Using VASP with PBEsol, we calculated the density of states near the Fermi level and maximum shift of a host atom of 19 nitrogen vacancies. The table summarizes the values.

\begin{tabular}{lrrrr}
\hline
crystal & crystal structure & defect & DOS within 0.4 eV of the Fermi level (states/eV per atom) & max. shift of a host atom (Å) \\
\hline
B5As2N3 & R3m & N vacancy (site 3 of 3), cell of 39 atoms & 0.059 & 1.550 \\
Ba3NaN & P6\_3/mmc & N vacancy, cell of 29 atoms & 0.952 & 0.215 \\
WMoN & I-4m2 & N vacancy (next to 2 Mo and 4 W), cell of 29 atoms & 0.570 & 0.153 \\
ZrHfCN & P3m1 & N vacancy, cell of 35 atoms & 0.306 & 0.128 \\
HfTiCN & R3m & N vacancy, cell of 27 atoms & 0.271 & 0.108 \\
Hf2Ti2CN3 & P4/mmm & N vacancy (next to 4 Hf and 2 Ti), cell of 31 atoms & 0.360 & 0.101 \\
Ti8CN3 & P-4m2 & N vacancy (site 2 of 2), cell of 23 atoms & 0.701 & 0.085 \\
ZrN & NiAs type & N vacancy, cell of 35 atoms & 0.291 & 0.082 \\
Hf8N5 & P-4m2 & N vacancy (site 1 of 4), cell of 25 atoms & 0.516 & 0.077 \\
WN & WC type & N vacancy, cell of 35 atoms & 0.459 & 0.060 \\
Zr2Hf2CN3 & R-3m & N vacancy (next to 6 Zr), cell of 31 atoms & 0.275 & 0.059 \\
MoN & P6\_3/mmc & N vacancy, cell of 31 atoms & 0.419 & 0.056 \\
Fe3N & P6\_322 & N vacancy, cell of 23 atoms & 0.962 & 0.052 \\
Hf4Al2CN & P-3m1 & N vacancy, cell of 31 atoms & 0.440 & 0.047 \\
TaNbN2 & P-3m1 & N vacancy, cell of 35 atoms & 0.371 & 0.046 \\
Hf4CN3 & R-3m & N vacancy (site 1 of 2), cell of 31 atoms & 0.252 & 0.041 \\
YIn3N4 & Pm-3m & N vacancy (next to 6 In), cell of 31 atoms & 0.153 & 0.036 \\
ZrHf4N5 & R-3m & N vacancy (site 2 of 3), cell of 39 atoms & 0.296 & 0.035 \\
HfN & rock salt & N vacancy, cell of 31 atoms & 0.321 & 0.022 \\
\hline
\end{tabular}

At the upper end of the density of states near the Fermi level values is the N vacancy in Fe3N, with 0.962 states/eV per atom. At the lower end is the N vacancy in B5As2N3, with 0.059 states/eV per atom. No consistent pattern links the maximum shift of a host atom to the density of states near the Fermi level here.